The table below lists the band gaps of 6 crystals of space group Pm that contain phosphorus, calculated with r2SCAN in VASP. Note the two steps: the structures were relaxed with PBE, and the properties were calculated afterwards with a different method. The column with the mean atomic mass was not calculated in the simulations but taken from the formula of each crystal.

```
crystal     band gap (eV)  mean atomic mass (u)
Mn3Co4WP4            0.00                 59.02
AlIn5As4P2           0.43                 80.23
In8As3P5             0.47                 81.14
AlGa2BP4             0.98                 37.64
Ga8As3P5             1.25                 58.59
Al8As3P5             2.04                 37.22
```

In most cases, the crystals whose mean atomic mass is higher are those whose band gap is smaller. One exception is In8As3P5, whose mean atomic mass of 81.14 u is higher than the 59.02 u of Mn3Co4WP4, whilst its band gap, 0.47 eV, is larger than 0.00 eV. Of all crystals in the table, Al8As3P5 has the largest band gap (2.04 eV), and Mn3Co4WP4 has the smallest band gap (0.00 eV).